# Summary of surface energy, mean nearest-neighbour distance and work function for films that contain tin

Calculations with PBEsol, carried out in the unnamed plane-wave code, provide the surface energy, mean nearest-neighbour distance and work function of the 13 films that contain tin listed below.

| crystal | crystal structure | film | surface energy (J/m²) | mean nearest-neighbour distance (Å) | work function (eV) |
|---|---|---|---|---|---|
| In3Sn(010) | Cm | 8.3 Å | 0.26 | 2.854 | 4.2 |
| SnPb3(0001) | P6_3/mmc | 8.5 Å | 0.49 | 3.358 | 4.0 |
| AuSn4(001) | Ccce | 6.5 Å | 0.58 | 2.697 | 4.1 |
| InAgSn(010) | Amm2 | 6.9 Å | 0.62 | 2.877 | 4.2 |
| Cu3AuSn4(10-10) | P-3m1 | 3.6 Å | 0.75 | 2.567 | 4.4 |
| CuAg2Sn(010) | Pm | 16.0 Å | 0.83 | 2.738 | 4.5 |
| CoSn2(101) | I4/mcm | 8.2 Å | 0.93 | 2.578 | 4.4 |
| TiSnSe(11-20) | P3m1 | 8.4 Å | 1.01 | 2.564 | 4.5 |
| Si4Ge6SnPb(010) | Cm | 18.3 Å | 1.09 | 2.452 | 4.7 |
| FeSn(10-10) | P6/mmm | 16.5 Å | 1.35 | 2.582 | 4.4 |
| ThPdSn(110) | half-Heusler | 7.1 Å | 1.48 | 2.810 | 3.6 |
| CaRu4Sn6(001) | I-42m | 4.9 Å | 1.51 | 2.757 | 4.5 |
| Nb4Sn3(101) | I4/mmm | 10.6 Å | 1.96 | 2.799 | 3.8 |

The largest work function in the table belongs to Si4Ge6SnPb(010) (4.7 eV). The smallest belongs to ThPdSn(110) (3.6 eV). The data indicate that mean nearest-neighbour distance and work function tend to move in opposite directions. A larger mean nearest-neighbour distance is mostly accompanied by a smaller work function. This does not hold for InAgSn(010) and Nb4Sn3(101). The mean nearest-neighbour distance is 2.877 Å for InAgSn(010) and 2.799 Å for Nb4Sn3(101), whereas the work function is 4.2 eV for InAgSn(010) and 3.8 eV for Nb4Sn3(101), so that the work function of InAgSn(010) is larger. The comparison of CuAg2Sn(010) with Cu3AuSn4(10-10) also runs counter to the tendency, since CuAg2Sn(010) has a larger mean nearest-neighbour distance than Cu3AuSn4(10-10), 2.738 Å against 2.567 Å, but its work function of 4.5 eV is larger than the 4.4 eV found for Cu3AuSn4(10-10).